Calculated volume per atom, Fermi velocity and density of states near the Fermi level for crystals of space group I4/mmm

This table lists the volume per atom, Fermi velocity and density of states near the Fermi level of 9 crystals of space group I4/mmm. The values were calculated with rSCAN in VASP.

| crystal | volume per atom (Å³) | mean Fermi velocity (×10⁵ m/s) | DOS within 0.2 eV of the Fermi level (states/eV per atom) |
|---|---|---|---|
| VAl3 | 14.4 | 2.24 | 0.16 |
| MnAu2 | 16.7 | 8.67 | 0.32 |
| TaW2 | 16.4 | 8.12 | 0.37 |
| NbW2 | 16.4 | 8.48 | 0.37 |
| TiAl3 | 15.6 | 4.92 | 0.41 |
| In | 26.3 | 15.94 | 0.42 |
| W2Mo | 15.7 | 7.65 | 0.48 |
| Sn | 27.2 | 16.15 | 0.50 |
| TiW2 | 15.8 | 4.37 | 0.91 |

The Fermi velocity and the volume per atom seem to rise together. There may be exceptions to this. One exception can be seen when TiAl3 is compared with TiW2. TiAl3 has the higher Fermi velocity, 4.92 ×10⁵ m/s against 4.37 ×10⁵ m/s. But its volume per atom is smaller, 15.6 Å³ against 15.8 Å³. Among these crystals, the volume per atom is largest for Sn, with 27.2 Å³. It is smallest for VAl3, with 14.4 Å³.